**Minimum direct gap and effective electron mass of crystals that contain oxygen**

The table lists minimum direct gap and effective electron mass for 9 crystals that contain oxygen, all calculated at the PBE level with VASP. Geometries come from an earlier relaxation with r2SCAN.

\begin{tabular}{lrr}
\hline
crystal & minimum direct gap (eV) & electron mass (mₑ) \\
\hline
Li2NbSbO6 (P4/m) & 2.393 & 0.35 \\
Al2O3 (Pna2\_1) & 5.141 & 0.38 \\
Li2TaNbO6 (P4/m) & 2.339 & 0.45 \\
Rb2TaNbO6 (Pmm2) & 2.512 & 0.55 \\
SiCO4 (P2\_1) & 6.705 & 0.57 \\
Hf3GeO8 (P312) & 4.559 & 0.68 \\
Si3GeO8 (P312) & 4.787 & 0.69 \\
HfSiO4 (Fmmm) & 4.309 & 0.76 \\
TiRuO3 (R3c) & 0.466 & 1.38 \\
\hline
\end{tabular}

For these entries, minimum direct gap and effective electron mass appear unrelated.